**Calculated values: ionisation energy and work function of single layers that contain tellurium**

Listed here are 6 single layers that contain tellurium together with their ionisation energy and work function. All values were obtained from PBE calculations carried out in GPAW 26.7.0.

```
crystal      ionisation energy (eV)  work function (eV)
MoTeSe                        5.031               4.702
GaSbTe3                       4.813               5.006
Zr2TeSeS2                     5.010               4.974
ZrHf3Te4Se4                   4.805               4.794
ZrTe2                         5.025               4.903
WTe2                          4.700               4.432
```

The ionisation energy and the work function of these crystals show no evident connection. Separating the 3 crystals that contain zirconium from the rest gives mean work function values of 4.890 eV and 4.713 eV respectively.